Calculated values of Young's modulus and transverse speed of sound for 12 crystals of space group Pm-3m follow. Method: PET-OMAD-S, program: UPET. Unlike the other columns, mean atomic mass follows directly from the formula.

| crystal | Young's modulus (GPa) | mean atomic mass (u) | transverse speed of sound (km/s) |
|---|---|---|---|
| Rb3KI4 | 12.80 | 100.4 | 1.18 |
| La3PbTe4 | 39.21 | 141.8 | 1.40 |
| Ba4Te3Se | 42.94 | 126.4 | 1.80 |
| Rb4BrF3 | 29.24 | 59.8 | 1.81 |
| K4ICl3 | 21.63 | 48.7 | 1.89 |
| K4IF3 | 28.53 | 42.5 | 2.12 |
| Y4Bi3As | 91.14 | 132.2 | 2.18 |
| NaLi3Br4 | 42.24 | 45.4 | 2.20 |
| K4BrF3 | 32.16 | 36.7 | 2.27 |
| Sr4TeSe3 | 65.28 | 89.4 | 2.34 |
| Na4H3F | 56.12 | 14.2 | 3.67 |
| SrCa3O4 | 174.46 | 34.0 | 4.27 |

Of all entries, SrCa3O4 reaches the highest Young's modulus (174.46 GPa), while Rb3KI4 has the lowest (12.80 GPa). The transverse speed of sound and the Young's modulus tend to increase together across the table. K4ICl3 and La3PbTe4 go against this: K4ICl3 has the higher transverse speed of sound (1.89 km/s against 1.40 km/s), yet its Young's modulus is lower, 21.63 GPa against 39.21 GPa. For the remaining entries the mean Young's modulus is 67.58 GPa, against 23.78 GPa for the 4 that contain potassium.